Data: volume per atom and density of states near the Fermi level of crystals of space group P4/mmm

Calculated volume per atom and density of states near the Fermi level of 18 crystals of space group P4/mmm are given below. Method: PBEsol. Program: SIESTA. Mean atomic masses are taken from the formulas, not from the calculations.

| crystal | mean atomic mass (u) | volume per atom (Å³) | DOS within 0.2 eV of the Fermi level (states/eV per atom) |
|---|---|---|---|
| ScTa | 113.0 | 19.46 | 1.19 |
| InPd2Sn | 111.6 | 18.43 | 0.34 |
| Zr3Pd5 | 100.7 | 17.10 | 0.53 |
| RhMo | 99.4 | 14.31 | 0.52 |
| VZn2Au | 94.7 | 14.18 | 0.58 |
| CaPd5Se | 93.0 | 16.76 | 0.37 |
| TaPb2BiO6 | 90.0 | 15.21 | 0.17 |
| Ba2TaRuO6 | 65.3 | 13.18 | 0.34 |
| Ti2CuRu | 65.1 | 14.09 | 0.95 |
| BaCaTa2O6 | 63.5 | 13.07 | 0.23 |
| NaLaTa2O6 | 62.0 | 12.78 | 0.27 |
| Al4Co2NiPt | 59.9 | 12.23 | 0.43 |
| TiGa | 58.8 | 15.22 | 0.69 |
| ZrTiTaAl5 | 56.9 | 16.60 | 0.39 |
| CaNb2PbO6 | 52.9 | 12.92 | 0.32 |
| V2CrFe | 52.4 | 11.63 | 0.64 |
| Sr2LuVO6 | 49.7 | 13.07 | 0.19 |
| KCu4O3 | 42.7 | 13.23 | 0.81 |

In most cases, the higher the mean atomic mass, the larger the volume per atom. The tendency does not hold for Ba2TaRuO6 and ZrTiTaAl5. Although the mean atomic mass of Ba2TaRuO6 (65.3 u) is higher than that of ZrTiTaAl5 (56.9 u), its volume per atom (13.18 Å³) is smaller than that of ZrTiTaAl5 (16.60 Å³). Whether each crystal can be synthesized is not established by these calculations, and some are known only on paper.